### Calculated electron affinity and minimum direct gap, films that contain gallium

For 9 films that contain gallium, the electron affinity and minimum direct gap were calculated with r2SCAN+D4 in VASP and collected in the table below. All crystal structures came from an earlier relaxation with PBEsol.

```
crystal            crystal structure   film  electron affinity (eV)  minimum direct gap (eV)
Al2GaInN4(010)                    Cm  8.1 Å                   3.820                    1.843
GaIn2Sb3(100)                  I-4m2  9.0 Å                   3.985                    0.731
GaN(10-10)                  wurtzite  5.5 Å                   3.679                    2.275
AlGa4Sb5(11-20)                  R3m  8.7 Å                   3.985                    1.275
Ga3As2N(100)                    Imm2  7.5 Å                   3.821                    1.647
GaIn2SbAs2(11-20)               P3m1  8.6 Å                   3.882                    1.082
GaInN2(11-20)                   P3m1  6.7 Å                   4.442                    1.234
GaInSb2(100)                  Pmn2_1  8.9 Å                   3.776                    1.487
LiGaO2(11-20)                   R-3m  8.7 Å                   3.064                    3.209
```

The minimum direct gap was largest for LiGaO2(11-20) and smallest for GaIn2Sb3(100), with values of 3.209 eV and 0.731 eV. In most pairs of crystals, the one with the larger minimum direct gap had the smaller electron affinity. An example that did not follow was AlGa4Sb5(11-20) against GaIn2SbAs2(11-20). The minimum direct gap was 1.275 eV for AlGa4Sb5(11-20) and 1.082 eV for GaIn2SbAs2(11-20), yet the electron affinity of AlGa4Sb5(11-20) (3.985 eV) was larger than that of GaIn2SbAs2(11-20) (3.882 eV). Of the crystals in the table, 4 contain antimony. Their mean minimum direct gap was 1.144 eV, against 2.042 eV for the others.